**A look at formation energy, volume per atom and density in crystals that contain vanadium**

None of the values below were measured. The formation energy, volume per atom and density of these 10 crystals that contain vanadium were calculated with LDA in Quantum ESPRESSO. Of all the numbers in the table, only the mean atomic mass is fixed by the formula instead of calculated.

| crystal | structure | formation energy (eV/atom) | volume per atom (Å³) | mean atomic mass (u) | density (g/cm³) |
|---|---|---|---|---|---|
| TiV3N4 | Pm-3m | -1.6094 | 8.467 | 32 | 6.3 |
| HfNb2VN4 | P2/m | -1.5809 | 10.066 | 59 | 9.7 |
| Nb4VN5 | P-6m2 | -1.5433 | 10.054 | 49 | 8.1 |
| Ta2VN3 | P-6m2 | -1.5402 | 9.753 | 76 | 12.9 |
| TaNbVN3 | P-6m2 | -1.5357 | 9.755 | 61 | 10.4 |
| ZrHfV2Si4 | Pm | -0.6754 | 14.582 | 60 | 6.9 |
| VPd3 | Cu3Au type | -0.2439 | 13.795 | 93 | 11.1 |
| VCoSn | half-Heusler | -0.2049 | 15.252 | 76 | 8.3 |
| VW | Fd-3m | -0.0904 | 13.998 | 117 | 13.9 |
| VMoSi2C4 | P3m1 | 0.0846 | 10.810 | 31 | 4.8 |

Where the formation energy is higher, the volume per atom is mostly larger too. Not every pair fits. With a formation energy of 0.0846 eV/atom, VMoSi2C4 is ahead of ZrHfV2Si4 at -0.6754 eV/atom, but its volume per atom of 10.810 Å³ is smaller than the 14.582 Å³ of ZrHfV2Si4. Ta2VN3 and HfNb2VN4 break the pattern too: Ta2VN3 has the higher formation energy of the two (-1.5402 eV/atom against -1.5809 eV/atom), yet its volume per atom of 9.753 Å³ is smaller than the 10.066 Å³ of HfNb2VN4. Among the 5 crystals that contain nitrogen, the mean formation energy is -1.5619 eV/atom. For all the others it is -0.2260 eV/atom. VMoSi2C4 tops the list for formation energy with 0.0846 eV/atom, while TiV3N4 comes last with -1.6094 eV/atom.